Here are the band gap and electronic permittivity of 20 crystals that contain nitrogen, as obtained from r2SCAN calculations with the unnamed code. All geometries come from an earlier relaxation with PBEsol. Unlike the other columns, the mean atomic mass comes from the formula, not from the calculations.

| crystal | mean atomic mass (u) | band gap (eV) | electronic relative permittivity |
|---|---|---|---|
| Ga2C3N6 (R-3c) | 24 | 2.3 | 4.224 |
| GaAlN2 (R3m) | 31 | 3.2 | 4.810 |
| Si3Ge3N8 (C2) | 30 | 3.5 | 4.833 |
| ZrSi3Ge2N8 (Pm) | 31 | 2.9 | 4.836 |
| Al2GaInN4 (I-4) | 37 | 2.5 | 5.185 |
| Si2Ge3SnN8 (C2) | 36 | 2.4 | 5.203 |
| Si2GeN4 (R3m) | 26 | 3.1 | 5.347 |
| GaN (zinc blende) | 42 | 2.2 | 5.498 |
| Zr3Si3N8 (P-6) | 34 | 2.5 | 5.515 |
| Ge2SiN4 (R3m) | 33 | 2.5 | 5.828 |
| ZrHf2Si3N8 (P1) | 46 | 3.1 | 6.207 |
| Ga6PN5 (P31m) | 43 | 1.8 | 6.390 |
| Zr3Si3N8 (R3) | 34 | 2.9 | 6.482 |
| Mg3SiGe2P3N3 (P31m) | 32 | 1.8 | 6.937 |
| ScAlN2 (R-3m) | 25 | 1.2 | 7.104 |
| B2PN (Cm) | 17 | 2.2 | 7.361 |
| B3P2N (Cmc2_1) | 18 | 1.9 | 8.066 |
| Sc3Ga2InN6 (C2/m) | 39 | 2.1 | 8.067 |
| Y2ScInN4 (C2/m) | 49 | 1.3 | 8.180 |
| B6P5N (P31m) | 19 | 1.0 | 8.495 |

The band gap and the electronic permittivity tend to move in opposite directions in this table. Compare ZrHf2Si3N8 with Ga2C3N6: at 3.1 eV against 2.3 eV, the band gap of ZrHf2Si3N8 is larger, while its electronic permittivity of 6.207 is higher than the 4.224 of Ga2C3N6.

The same happens with Zr3Si3N8 (R3) and GaN. Although Zr3Si3N8 (R3) has the larger band gap, 2.9 eV against 2.2 eV, its electronic permittivity of 6.482 is higher than that of GaN, which is 5.498. Split the table into the 3 crystals that contain boron and the others: the mean electronic permittivity is 7.974 for the first group and 5.920 for the second. The calculations do not settle whether each of these crystals can be made. Some are paper structures only.